Calculations with PBE in Quantum ESPRESSO provided the lattice parameter c, density of states near the Fermi level and formation energy of 10 crystals of space group P6/mmm that contain boron, which are presented in the following table.

| crystal | c (Å) | DOS within 0.2 eV of the Fermi level (states/eV per atom) | formation energy (eV/atom) |
|---|---|---|---|
| TiB2 | 3.2249 | 0.1 | -1.06 |
| ZrB2 | 3.5430 | 0.1 | -1.02 |
| HfB2 | 3.4935 | 0.1 | -1.01 |
| LaRh3B2 | 3.1616 | 0.5 | -0.65 |
| TaB2 | 3.3280 | 0.4 | -0.65 |
| ZrIr3B2 | 3.0890 | 0.4 | -0.58 |
| ZrCo3B2 | 3.0456 | 0.5 | -0.55 |
| ZrRu3B2 | 2.9609 | 0.8 | -0.46 |
| AlB2 | 3.2832 | 0.1 | -0.04 |
| LaAg3B2 | 3.2102 | 0.5 | 0.41 |

Of all entries, ZrB2 has the largest lattice parameter c and ZrRu3B2 the smallest lattice parameter c, at 3.5430 Å and 2.9609 Å respectively. In the majority of cases, the crystals of higher density of states near the Fermi level are those of smaller lattice parameter c. An exception is TaB2. Its density of states near the Fermi level (0.4 states/eV per atom) is higher than that of TiB2 (0.1 states/eV per atom), yet its lattice parameter c, 3.3280 Å, is larger than the 3.2249 Å of TiB2.